**Computed maximum atomic spin moments across crystals of four elements**

Using VASP with r2SCAN, the maximum atomic spin moments were calculated for 12 crystals of four elements, and the table below gives the values. The crystal structures had been relaxed beforehand with PBE+U. The mean atomic mass follows from the chemical formula alone and is not a result of the calculations.

| crystal | structure | max. spin moment of an atom (μB) | mean atomic mass (u) |
|---|---|---|---|
| LiMn2HgF7 | Imma | 4.58 | 41 |
| K2Mn3Ge5O14 | P-1 | 4.50 | 35 |
| Ba3LaFeO6 | R-3c | 4.05 | 64 |
| LiFeRhO4 | Imma | 3.97 | 33 |
| InFeMo2O8 | P1 | 3.73 | 41 |
| MnNiAg2O4 | C2/c | 3.72 | 49 |
| Ca2Al3CoO8 | P2_1 | 2.98 | 25 |
| La2MnCdO6 | R-3 | 2.88 | 54 |
| Mg2CoGe2O7 | P-42_1m | 2.65 | 30 |
| Li4MgCr3O8 | R-3m | 2.64 | 21 |
| KNa3Ni4F12 | Pm | 1.73 | 29 |
| MnTl3ReO8 | Cm | 0.90 | 76 |

With 4.58 μB, LiMn2HgF7 shows the largest maximum atomic spin moment of the set, whereas MnTl3ReO8, at 0.90 μB, shows the smallest maximum atomic spin moment. As far as this table shows, the mean atomic mass cannot be told from the maximum atomic spin moment. The 3 crystals that contain iron have a mean maximum atomic spin moment of 3.92 μB, the others one of 2.95 μB.